Listed below are the lattice parameter a, formation energy and net spin moment per atom outside the frozen 4f shells of 6 crystals of space group Fm-3m that contain aluminium. All values were obtained from calculations with PBE in VASP 6.6.1.

| crystal | a (Å) | formation energy (eV/atom) | net moment per atom, without frozen 4f (μB) |
|---|---|---|---|
| Er6Al16Ni7 | 12.367 | -0.576 | 0.000 |
| Er6Al7Ni16 | 11.954 | -0.587 | 0.004 |
| Nd6Al7Ni16 | 12.230 | -0.471 | 0.035 |
| Ho6Mn6Al16Co | 12.592 | -0.354 | 0.457 |
| Er6Mn22Al | 11.975 | -0.014 | 0.530 |
| Dy6AlIn6Fe16 | 12.637 | 0.016 | 1.062 |

As a rule, the crystals with the higher formation energy are also those with the larger net spin moment per atom outside the frozen 4f shells. This does not hold for Er6Al16Ni7 and Er6Al7Ni16. The formation energy of Er6Al16Ni7 is higher (-0.576 eV/atom against -0.587 eV/atom), but its net spin moment per atom outside the frozen 4f shells is smaller (0.000 μB against 0.004 μB).